Fermi velocity and density of states near the Fermi level in crystals of space group I4/mmm

This table covers 18 crystals of space group I4/mmm. It gives their Fermi velocity and density of states near the Fermi level, calculated with PBE. The program was CP2K. The atomic positions and cells were relaxed with PBEsol before this step. Unlike the other columns, the mean atomic mass follows from the formula.

```
crystal  mean atomic mass (u)  mean Fermi velocity (×10⁵ m/s)  DOS within 0.2 eV of the Fermi level (states/eV per atom)
AlIn3                    92.9                           12.35                                                      0.403
AlAu2                   140.3                           11.37                                                      0.241
HfAl2                    77.5                            5.67                                                      0.450
MoN                      55.0                            4.93                                                      0.447
AlRe2                   133.1                            4.88                                                      0.450
WGe2                    109.7                            4.72                                                      0.281
Hf2Ag                   155.0                            4.66                                                      0.411
TiAl2                    33.9                            4.63                                                      0.512
NbPd3                   103.0                            4.62                                                      0.470
TiW2                    138.5                            4.46                                                      0.944
Zr2Ag                    96.8                            4.21                                                      0.639
Ta2V                    137.6                            4.13                                                      1.461
Hf2Cd                   156.5                            3.64                                                      0.647
Ti2Ag                    67.9                            3.13                                                      0.766
Al2Mo                    50.0                            3.10                                                      0.911
VNi3                     56.8                            2.73                                                      0.671
Ti3Al                    42.6                            2.17                                                      1.036
CrNi3                    57.0                            2.17                                                      1.112
```

As a rule, the density of states near the Fermi level is lower where the Fermi velocity is higher. The rule is not strict. Compare Ta2V and VNi3. The Fermi velocity of Ta2V is higher: 4.13 ×10⁵ m/s against 2.73 ×10⁵ m/s. But its density of states near the Fermi level is higher: 1.461 states/eV per atom against 0.671 states/eV per atom. Zr2Ag and Ta2V have nearly the same Fermi velocity: 4.21 ×10⁵ m/s and 4.13 ×10⁵ m/s. Their density of states near the Fermi level differs clearly: 0.639 states/eV per atom and 1.461 states/eV per atom. The Fermi velocity increases step by step in Ti2Ag 3.13 ×10⁵ m/s, Zr2Ag 4.21 ×10⁵ m/s, Hf2Ag 4.66 ×10⁵ m/s. Only one element changes, down the group.